**Minimum direct gaps across crystals that contain lithium**

These are calculated values, not measured ones: minimum direct gaps for 8 crystals that contain lithium, computed with PBE0@PBE using GPAW. Before these calculations, the structures had been relaxed with PBE. The mean atomic mass follows from the formula alone and was not computed.

```
crystal    structure  minimum direct gap (eV)  mean atomic mass (u)
LiBC        P6_3/mmc                     2.51                   9.9
LiBiO3          C2/c                     2.82                  52.8
CsLi6BiO6       R-3m                     3.70                  34.3
KLi6BiO6        R-3m                     3.74                  27.6
LiAgF2        Pmn2_1                     4.24                  38.2
CsLiMoO4       F-43m                     6.85                  42.8
LiGaF4          R-3m                     7.58                  25.4
LiCl        wurtzite                     7.96                  21.2
```

There is no clear trend between the minimum direct gap and the mean atomic mass here. The mean minimum direct gap is 3.42 eV among the 3 crystals that contain bismuth and 5.83 eV among the others.